We calculated the band gap and mean nearest-neighbour distance of 11 films with (001) faces that contain oxygen with PBEsol, using the unnamed code, and list them in the table.

```
crystal      crystal structure    film  band gap (eV)  mean nearest-neighbour distance (Å)
BaO(001)             rock salt  13.7 Å           2.02                                2.619
CdO(001)             rock salt  18.8 Å           0.00                                2.340
LaSbO4(001)               Pbcn   7.7 Å           2.23                                2.009
SbO2(001)                 C2/c   9.2 Å           0.00                                1.968
WO2(001)                rutile   8.0 Å           0.00                                1.961
HfVO4(001)                P2_1  14.9 Å           0.00                                1.959
CsSeO4(001)           I4_1/amd   3.6 Å           0.00                                1.944
GdNbO4(001)             I4_1/a  11.0 Å           3.04                                1.935
AgIO4(001)              I4_1/a   8.8 Å           0.00                                1.899
RuO2(001)               rutile  10.8 Å           0.00                                1.895
SiO2(001)             P4_12_12  21.1 Å           3.83                                1.606
```

The mean nearest-neighbour distance ranges from 1.606 Å for SiO2(001) up to 2.619 Å for BaO(001). The band gap does not follow the mean nearest-neighbour distance in any clear way here. The comparison of CsSeO4(001) with GdNbO4(001) shows that a similar mean nearest-neighbour distance (1.944 Å and 1.935 Å) does not imply a similar band gap (0.00 eV and 3.04 eV).